# Calculated longitudinal speed of sound and mean nearest-neighbour distance of crystals of four elements

Below are 13 crystals of four elements. The longitudinal speed of sound and mean nearest-neighbour distance in the table come from PET-MAD-S 1.6+D3(BJ) calculations run in UPET.

| crystal | structure | longitudinal speed of sound (km/s) | mean nearest-neighbour distance (Å) |
|---|---|---|---|
| AlGaInN3 | P3m1 | 7.214 | 1.9418 |
| AlCuTeS | P-4 | 4.748 | 2.3910 |
| Li2NbAgS4 | P-42m | 3.319 | 2.3737 |
| Al4In3As2P5 | Cm | 5.580 | 2.4184 |
| MgZnHgS3 | P3m1 | 4.349 | 2.4062 |
| InAgTeSe | I2_12_12_1 | 3.256 | 2.6659 |
| Ga3In3Sb2P4 | Cm | 4.616 | 2.4481 |
| ScAg2BiS4 | P2/m | 4.057 | 2.6792 |
| AlGaIn3Sb5 | Cm | 3.767 | 2.6963 |
| MgCdHgS3 | P3m1 | 4.011 | 2.4918 |
| Ga2Cu2SeS3 | C2 | 5.002 | 2.2882 |
| MgScSe2I | I-4m2 | 4.022 | 2.6564 |
| Li2LuYF8 | I-4 | 5.123 | 1.9294 |

The longitudinal speed of sound ranges from 3.256 km/s for InAgTeSe up to 7.214 km/s for AlGaInN3. The mean nearest-neighbour distance and the longitudinal speed of sound tend to move in opposite directions in this table.

Ga3In3Sb2P4 and Li2NbAgS4 go against this: the mean nearest-neighbour distance of Ga3In3Sb2P4 is larger (2.4481 Å against 2.3737 Å), yet its longitudinal speed of sound is higher (4.616 km/s against 3.319 km/s). Al4In3As2P5 and AlCuTeS are another exception: Al4In3As2P5 has the larger mean nearest-neighbour distance (2.4184 Å against 2.3910 Å), yet its longitudinal speed of sound is higher, at 5.580 km/s compared with 4.748 km/s for AlCuTeS. For the 3 crystals that contain silver, the mean longitudinal speed of sound comes to 3.544 km/s, compared with 4.843 km/s for all other entries. Compare AlGaInN3 and Li2LuYF8: almost equal in mean nearest-neighbour distance (1.9418 Å vs. 1.9294 Å), yet the longitudinal speed of sound differs clearly (7.214 km/s vs. 5.123 km/s).